Table of electron affinity, ionisation energy and minimum direct gap for films that contain oxygen

For 9 films that contain oxygen, the electron affinity, ionisation energy and minimum direct gap were computed with LDA using Quantum ESPRESSO, and the results are collected in the following table. These calculations start from structures relaxed with a different method, HSE06.

```
crystal        crystal structure    film  electron affinity (eV)  ionisation energy (eV)  minimum direct gap (eV)
La2O3(10-11)               P-3m1   8.9 Å                    1.28                    2.72                    1.457
YTaO4(110)                  C2/c  14.2 Å                    1.75                    5.63                    3.902
Ca2SnO4(100)                Pbam  14.3 Å                    4.14                    5.91                    1.808
LaNbO4(110)                 C2/c  14.6 Å                    1.60                    5.60                    4.082
In2O3(11-20)                R-3c  11.0 Å                    6.28                    6.92                    0.639
Sr2TiO4(100)              I4/mmm   9.7 Å                    2.51                    4.30                    2.150
HfO2(101)               P4_2/nmc  14.6 Å                    2.95                    7.10                    4.299
ScZrTaO6(100)             P4_2nm   9.6 Å                    4.45                    7.95                    3.497
MgTiO3(11-20)                R3c   7.6 Å                    4.22                    7.28                    3.120
```

The electron affinities roughly follow the ionisation energies, with the larger electron affinities found mostly among the crystals of higher ionisation energy. A counterexample is MgTiO3(11-20), whose ionisation energy (7.28 eV) is higher than that of In2O3(11-20) (6.92 eV) but whose electron affinity (4.22 eV) is smaller than the value for In2O3(11-20) (6.28 eV). Of the crystals listed, In2O3(11-20) has the largest electron affinity, 6.28 eV, and La2O3(10-11) has the smallest electron affinity, 1.28 eV.